**Computed formation energy and density for crystals of space group Cmcm that contain oxygen**

We calculated the formation energy and density of 15 crystals of space group Cmcm that contain oxygen. The method was PBE. The calculations ran in the unnamed code.

```
crystal  formation energy (eV/atom)  density (g/cm³)
SrBeO2                       -2.650            4.681
La2PbO4                      -2.621            7.101
KTaO3                        -2.481            4.340
Al4O5                        -2.423            3.499
VPO4                         -2.203            3.634
NbPO4                        -2.154            4.575
SrSnO3                       -2.148            6.164
TaPO4                        -2.097            6.753
TaAgO3                       -1.915            6.287
MgGe2O5                      -1.848            4.691
ZnGe2O5                      -1.479            5.404
Mn4O5                        -1.442            5.319
LiH2ClO                      -1.371            1.742
NaH2ClO                      -1.347            1.735
Cu2O                         -0.299            5.746
```

Compare the density with the formation energy. No clear pattern appears. The series VPO4 -2.203 eV/atom, NbPO4 -2.154 eV/atom, TaPO4 -2.097 eV/atom replaces one element by the next one down the group. Each step raises the formation energy. The highest formation energy in the table belongs to Cu2O, at -0.299 eV/atom. The lowest belongs to SrBeO2, at -2.650 eV/atom. Volumes from PBE are usually a little too large. The densities are therefore slightly too low.